### The density, elastic constant C44, elastic constant C11 and longitudinal speed of sound of crystals that contain iron

We calculated the density, elastic constant C44, elastic constant C11 and longitudinal speed of sound of 7 crystals that contain iron. The calculations used PET-OMat-S and were run in UPET.

| crystal | structure | density (g/cm³) | C44 (GPa) | C11 (GPa) | longitudinal speed of sound (km/s) |
|---|---|---|---|---|---|
| La2AlFeO6 | Fm-3m | 6.8 | 117.14 | 298 | 6.79 |
| Fe3Pd2Pt | P4/mmm | 11.5 | 101.10 | 286 | 4.76 |
| Fe5Pd4Pt | P4/mmm | 10.8 | 99.36 | 278 | 4.83 |
| AlFeAu2O4 | R-3m | 9.6 | 41.55 | 268 | 5.03 |
| VFe | CsCl type | 7.4 | 74.68 | 253 | 6.13 |
| Fe3Pt | Cu3Au type | 11.5 | 68.54 | 154 | 4.00 |
| Ta4FeS8 | F-43m | 6.8 | 31.88 | 102 | 4.07 |

The elastic constant C44 is highest for La2AlFeO6 (117.14 GPa) and lowest for Ta4FeS8 (31.88 GPa). The elastic constant C11 and the elastic constant C44 tend to rise together. A higher elastic constant C11 usually comes with a higher elastic constant C44. Compare AlFeAu2O4 with VFe. The elastic constant C11 is 268 GPa for AlFeAu2O4 and 253 GPa for VFe. The elastic constant C44 is 41.55 GPa for AlFeAu2O4 and 74.68 GPa for VFe, so it is lower for the crystal with the higher elastic constant C11.